### Computed lattice parameter b and lattice parameter a for a set of crystals of space group P2/m that contain cadmium

For 7 crystals of space group P2/m that contain cadmium we collect here the lattice parameter b and lattice parameter a, obtained from calculations with PET-OMAD-S in UPET 0.3.1. Unlike the other columns, the mean atomic mass is not calculated but read off from the formula.

```json
[
  {"crystal": "CsRbCd8As6", "b (Å)": 4.47, "a (Å)": 7.752, "mean atomic mass (u)": 98},
  {"crystal": "Cd6Te5Se", "b (Å)": 4.19, "a (Å)": 7.278, "mean atomic mass (u)": 116},
  {"crystal": "Cd3TeSe2", "b (Å)": 4.07, "a (Å)": 7.068, "mean atomic mass (u)": 104},
  {"crystal": "Cd2Sn4Se3S3", "b (Å)": 4.07, "a (Å)": 7.052, "mean atomic mass (u)": 86},
  {"crystal": "Cd8Se5S3", "b (Å)": 3.93, "a (Å)": 6.798, "mean atomic mass (u)": 87},
  {"crystal": "Mg2ZnCd3S6", "b (Å)": 3.74, "a (Å)": 6.468, "mean atomic mass (u)": 54},
  {"crystal": "Al5Cd", "b (Å)": 2.89, "a (Å)": 5.028, "mean atomic mass (u)": 41}
]
```

In this set, no crystal exceeds CsRbCd8As6 in lattice parameter a (7.752 Å), and none falls below Al5Cd (5.028 Å). The lattice parameter b and the lattice parameter a broadly go together: where the lattice parameter b is larger, the lattice parameter a is usually larger as well.